Calculated change in volume per atom, distance to the site's neighbours and substitution energy for oxygen-doped crystals

Here are 17 oxygen-doped crystals together with their change in volume per atom, distance to the site's neighbours and substitution energy. These values are calculated, not measured: the method is SevenNet-l3i5, and the program is SevenNet 0.13.0.

```json
[
  {"crystal": "SrF2", "crystal structure": "fluorite", "defect": "O-doped, cell of 24 atoms", "change in volume (%)": 1.843, "mean distance to neighbours (Å)": 2.60, "substitution energy (eV)": 4.617},
  {"crystal": "CaF2", "crystal structure": "fluorite", "defect": "O-doped, cell of 24 atoms", "change in volume (%)": 1.215, "mean distance to neighbours (Å)": 2.43, "substitution energy (eV)": 4.350},
  {"crystal": "MgF2", "crystal structure": "rutile", "defect": "O-doped, cell of 24 atoms", "change in volume (%)": 0.800, "mean distance to neighbours (Å)": 2.06, "substitution energy (eV)": 4.086},
  {"crystal": "BaSrI2F2", "crystal structure": "P2_1/m", "defect": "O-doped, cell of 24 atoms", "change in volume (%)": 3.204, "mean distance to neighbours (Å)": 2.60, "substitution energy (eV)": 3.150},
  {"crystal": "Si", "crystal structure": "diamond", "defect": "O-doped, cell of 54 atoms", "change in volume (%)": -0.778, "mean distance to neighbours (Å)": 2.28, "substitution energy (eV)": -0.016},
  {"crystal": "B3PC6N2", "crystal structure": "P1", "defect": "O-doped, cell of 48 atoms", "change in volume (%)": 0.740, "mean distance to neighbours (Å)": 1.77, "substitution energy (eV)": -0.745},
  {"crystal": "Hf3ZnN", "crystal structure": "Cmcm", "defect": "O-doped, cell of 30 atoms", "change in volume (%)": 0.059, "mean distance to neighbours (Å)": 2.29, "substitution energy (eV)": -0.801},
  {"crystal": "TaNbN2", "crystal structure": "Pmm2", "defect": "O-doped, cell of 32 atoms", "change in volume (%)": -0.062, "mean distance to neighbours (Å)": 2.27, "substitution energy (eV)": -1.177},
  {"crystal": "ZrHf2CN", "crystal structure": "R3m", "defect": "O-doped, cell of 35 atoms", "change in volume (%)": -0.298, "mean distance to neighbours (Å)": 2.33, "substitution energy (eV)": -1.444},
  {"crystal": "MgB2", "crystal structure": "P6/mmm", "defect": "O-doped, cell of 24 atoms", "change in volume (%)": 4.020, "mean distance to neighbours (Å)": 1.84, "substitution energy (eV)": -1.820},
  {"crystal": "AlGa5P3N3", "crystal structure": "P3m1", "defect": "O-doped, cell of 48 atoms", "change in volume (%)": 0.857, "mean distance to neighbours (Å)": 2.21, "substitution energy (eV)": -1.914},
  {"crystal": "Al3GaIn2N6", "crystal structure": "Cm", "defect": "O-doped, cell of 36 atoms", "change in volume (%)": 0.438, "mean distance to neighbours (Å)": 2.08, "substitution energy (eV)": -2.075},
  {"crystal": "Sc3InN4", "crystal structure": "Pmmm", "defect": "O-doped, cell of 32 atoms", "change in volume (%)": 0.079, "mean distance to neighbours (Å)": 2.36, "substitution energy (eV)": -2.833},
  {"crystal": "CaGaN", "crystal structure": "P4/nmm", "defect": "O-doped, cell of 24 atoms", "change in volume (%)": -0.020, "mean distance to neighbours (Å)": 1.95, "substitution energy (eV)": -3.114},
  {"crystal": "YSc4N5", "crystal structure": "R-3m", "defect": "O-doped, cell of 30 atoms", "change in volume (%)": -0.055, "mean distance to neighbours (Å)": 2.37, "substitution energy (eV)": -3.203},
  {"crystal": "LaY2N3", "crystal structure": "P-3m1", "defect": "O-doped, cell of 24 atoms", "change in volume (%)": -0.583, "mean distance to neighbours (Å)": 2.57, "substitution energy (eV)": -3.472},
  {"crystal": "Zr3C2N", "crystal structure": "P-31m", "defect": "O-doped, cell of 36 atoms", "change in volume (%)": -0.754, "mean distance to neighbours (Å)": 2.38, "substitution energy (eV)": -4.073}
]
```

Comparing distance to the site's neighbours with change in volume per atom, we find no clear relation between the two in this table. The distance to the site's neighbours alone does not settle the change in volume per atom. For O-doped SrF2 and O-doped LaY2N3, the distance to the site's neighbours is 2.60 Å and 2.57 Å, nearly equal, but the change in volume per atom is 1.843 % and -0.583 %.